The table below covers 6 crystals of space group I4/mcm. Its columns give the band gaps. None of these values was measured. They come from rSCAN calculations in Quantum ESPRESSO. Before these calculations, the structures had been relaxed with r2SCAN. The mean atomic mass is listed for comparison. It is worked out from the formula alone.

| crystal | mean atomic mass (u) | band gap (eV) |
|---|---|---|
| CaZrO3 | 35.9 | 4.333 |
| TiV4Si3 | 42.0 | 0.000 |
| LaAlO3 | 42.8 | 3.967 |
| BaZrO3 | 55.3 | 3.763 |
| CsAgF3 | 59.6 | 0.000 |
| Cs3ZnBr5 | 96.0 | 4.223 |

Knowing the band gap of a crystal in this table does not tell you much about its mean atomic mass. Among the crystals that contain oxygen, 3 in all, the mean band gap is 4.021 eV. Among the others it is 1.408 eV.